Computed band gaps for a set of crystals that contain lithium

The following table gives calculated values for the band gaps of 14 crystals that contain lithium. The calculations were carried out in SIESTA 5.4.2 with vdW-DF. All structures had been relaxed beforehand, using PBE. Unlike the other columns, the mean atomic mass does not come from the calculations but from the formula of each crystal.

```
crystal              band gap (eV)  mean atomic mass (u)
Li2TaNbO6 (C2/c)              3.79                 38.37
Li2TaNbO6 (C2)                3.76                 38.37
LiTaO3 (R3c)                  3.69                 47.18
Li2TaNbO6 (C2/m)              3.65                 38.37
LiTa2HO6 (R3)                 3.50                 46.58
Li2H2NCl (Pm)                 3.01                 10.89
Li2BiAsF12 (P-1)              2.59                 32.86
LiTa2AgO6 (Cmmm)              1.70                 57.27
Li3As (Fm-3m)                 1.32                 23.94
LiAgGeO3 (Pmm2)               0.73                 39.24
Li2SbH2Cl (Pm)                0.48                 28.85
Li2AsH2Cl (Pmm2)              0.20                 21.04
Li2PH2Cl (Pm)                 0.00                 13.72
LiPt2 (cubic Laves)           0.00                132.37
```

If we separate the 6 crystals that contain tantalum from the rest, we find an average band gap of 3.35 eV for this group and 1.04 eV for the remaining crystals. If we compare mean atomic mass and band gap, no consistent pattern emerges in this set.